### Oxygen vacancies and their calculated defect formation energy and maximum shift of a host atom

This table contains the defect formation energy and maximum shift of a host atom of 7 oxygen vacancies. All values were obtained from calculations with PET-OMat-S in UPET 0.3.1.

\begin{tabular}{lrrrr}
\hline
crystal & crystal structure & defect & defect formation energy (eV) & max. shift of a host atom (Å) \\
\hline
Ta2O5 & C2/c & O vacancy (site 3 of 3), cell of 27 atoms & 2.224 & 0.125 \\
Al2O3 & C2/m & O vacancy (site 3 of 3), cell of 29 atoms & 1.718 & 0.212 \\
ZnO & I4/mmm & O vacancy, −0.8\% biaxial strain in the (001) plane, cell of 31 atoms & 1.427 & 0.089 \\
SrO & rock salt & O vacancy, cell of 31 atoms & 0.945 & 0.069 \\
ZrO2 & P4\_2/nmc & O vacancy, cell of 23 atoms & 0.767 & 0.103 \\
CdO & rock salt & O vacancy, cell of 31 atoms & 0.763 & 0.024 \\
TiO & P-62m & O vacancy, cell of 35 atoms & 0.123 & 0.071 \\
\hline
\end{tabular}

The defect formation energy and the maximum shift of a host atom tend to increase together: crystals with a higher defect formation energy mostly show a larger maximum shift of a host atom. The tendency does not hold for the O vacancy in Ta2O5 and the O vacancy in Al2O3. The defect formation energy is 2.224 eV for the O vacancy in Ta2O5 and 1.718 eV for the O vacancy in Al2O3, but the maximum shift of a host atom of the O vacancy in Ta2O5, 0.125 Å, is smaller than the 0.212 Å of the O vacancy in Al2O3. In defect formation energy, the O vacancy in ZrO2 and the O vacancy in CdO are almost equal, at 0.767 eV and 0.763 eV. In maximum shift of a host atom, by contrast, they differ distinctly, at 0.103 Å and 0.024 Å.

Energies are reported for neutral defects, the atoms being exchanged with the pure elements.